## Computed maximum atomic spin moment and maximum gap near the Fermi level for point defects in crystals that contain fluorine

For 6 point defects in crystals that contain fluorine, we calculated the maximum atomic spin moment and maximum gap near the Fermi level with HSE06, using the unnamed plane-wave code. The results are collected in the table below. The geometries were taken from a preceding relaxation with PBE.

<table>
<tr><th>crystal</th><th>crystal structure</th><th>defect</th><th>max. spin moment of an atom (μB)</th><th>max. gap near the Fermi level (eV)</th></tr>
<tr><td>LiF</td><td>rock salt</td><td>F vacancy, cell of 53 atoms</td><td>0.0</td><td>6.89</td></tr>
<tr><td>La2SbClF2</td><td>P4mm</td><td>F vacancy, cell of 23 atoms</td><td>0.0</td><td>0.45</td></tr>
<tr><td>CdSnF6</td><td>R-3</td><td>Bi-doped, +3% biaxial strain in the (0001) plane, cell of 32 atoms</td><td>0.1</td><td>2.94</td></tr>
<tr><td>CaClF</td><td>P4/nmm</td><td>Ca vacancy, cell of 47 atoms</td><td>0.3</td><td>7.00</td></tr>
<tr><td>ZrZnF6</td><td>Fm-3m</td><td>Zr vacancy, cell of 31 atoms</td><td>0.4</td><td>6.20</td></tr>
<tr><td>NaCo5O3F5</td><td>Cm</td><td>Co vacancy (next to 4 F and 2 O), cell of 27 atoms</td><td>3.0</td><td>0.72</td></tr>
</table>

Within this table, the maximum gap near the Fermi level and the maximum atomic spin moment show no clear relation.